# Calculated maximum shift of a host atom and outward shift of the neighbours of tin vacancies

Calculations with PBEsol, performed in Quantum ESPRESSO 7.5, provide the maximum shift of a host atom and outward shift of the neighbours of the 17 tin vacancies shown below.

```
crystal,crystal structure,defect,max. shift of a host atom (Å),mean outward shift of neighbours (Å)
SiGeSn2,P3m1,"Sn vacancy (next to 1 Ge and 3 Si), cell of 31 atoms",2.340,-0.735
TiSn3S8,R-3m,"Sn vacancy, cell of 23 atoms",0.875,-0.169
Si4Ge3Sn3,R3m,"Sn vacancy (next to 4 Ge), cell of 29 atoms",0.812,-0.652
Ge3Sn,Cm,"Sn vacancy (next to 1 Ge and 3 Sn), cell of 23 atoms",0.644,-0.497
Si3Ge4Sn,R3m,"Sn vacancy, cell of 31 atoms",0.631,-0.475
SiGe6Sn5,P3m1,"Sn vacancy (site 1 of 5), cell of 35 atoms",0.597,-0.580
SnPbO3,cubic perovskite,"Sn vacancy, cell of 39 atoms",0.442,0.032
Ge3Sn3N8,Pm,"Sn vacancy (site 1 of 3), cell of 27 atoms",0.361,0.053
Si2GeSn3N8,C2,"Sn vacancy (site 2 of 2), cell of 27 atoms",0.289,-0.004
LiAg2Sn,Heusler,"Sn vacancy, cell of 31 atoms",0.259,-0.259
SiSnC2,P-4m2,"Sn vacancy, cell of 31 atoms",0.210,0.015
GeSn3O8,Pmmm,"Sn vacancy (site 1 of 3), cell of 23 atoms",0.155,0.113
BaSnO3,cubic perovskite,"Sn vacancy, cell of 39 atoms",0.131,0.089
Mg2Sn,antifluorite,"Sn vacancy, cell of 23 atoms",0.103,-0.103
SnO2,rutile,"Sn vacancy, cell of 23 atoms",0.097,0.085
SnAs,rock salt,"Sn vacancy, cell of 31 atoms",0.054,0.054
Zr3Sn,Pm-3n,"Sn vacancy, cell of 31 atoms",0.012,-0.004
```

- Among these crystals, the Sn vacancy in SiGeSn2 shows the largest maximum shift of a host atom (2.340 Å), while the Sn vacancy in Zr3Sn shows the smallest (0.012 Å).
- There is a general tendency for the outward shift of the neighbours to be smaller when the maximum shift of a host atom is larger.
- Against this tendency, the outward shift of the neighbours of the Sn vacancy in Ge3Sn3N8 is larger than that of the Sn vacancy in Mg2Sn, 0.053 Å as opposed to −0.103 Å, even though the Sn vacancy in Ge3Sn3N8 has the larger maximum shift of a host atom of the two (0.361 Å as opposed to 0.103 Å).
- The Sn vacancy in GeSn3O8 likewise departs from the trend. Its maximum shift of a host atom (0.155 Å) is larger than that of the Sn vacancy in Zr3Sn (0.012 Å), while its outward shift of the neighbours, at 0.113 Å, is larger than the −0.004 Å of the Sn vacancy in Zr3Sn.
- Separating the 6 crystals that contain silicon from the rest gives mean maximum shift of a host atom values of 0.813 Å and 0.285 Å respectively.